Calculated maximum zone-centre phonon frequency without LO shift and volume per atom for crystals of space group Cm

Using UPET and PET-OMat-S, the maximum zone-centre phonon frequency without LO shift and volume per atom were calculated for 11 crystals of space group Cm, as listed in the table below. The mean atomic mass in the table is not a calculated result. It follows directly from the formula.

| crystal | max. phonon at Γ, no LO shift (cm⁻¹) | mean atomic mass (u) | volume per atom (Å³) |
|---|---|---|---|
| SiSnPb8 | 253.8 | 180.44 | 40.02 |
| Mg2ZnHg2Te5 | 250.0 | 115.32 | 34.35 |
| MgHg5S6 | 316.1 | 101.63 | 26.31 |
| KScAl2Au2 | 322.4 | 88.66 | 22.27 |
| Sc2Ge2Te3Se2 | 218.0 | 86.21 | 27.39 |
| HfSi4Ge5 | 448.4 | 65.40 | 23.47 |
| Co4Ni2Ru | 259.2 | 64.88 | 11.33 |
| HfIn2WO7 | 888.7 | 64.00 | 15.60 |
| Ti3NbSi8 | 442.8 | 38.43 | 14.57 |
| Ga2B3P2N3 | 984.7 | 27.58 | 10.45 |
| Si5GeC4 | 886.3 | 26.11 | 12.51 |

Of all the crystals listed, SiSnPb8 comes out with the largest volume per atom (40.02 Å³), while Ga2B3P2N3 has the smallest (10.45 Å³). A higher mean atomic mass tends to come with a larger volume per atom in this table. Co4Ni2Ru and Ti3NbSi8 go against this: Co4Ni2Ru has a mean atomic mass of 64.88 u and Ti3NbSi8 one of 38.43 u, but the volume per atom is 11.33 Å³ for Co4Ni2Ru and 14.57 Å³ for Ti3NbSi8, so that of Co4Ni2Ru is smaller.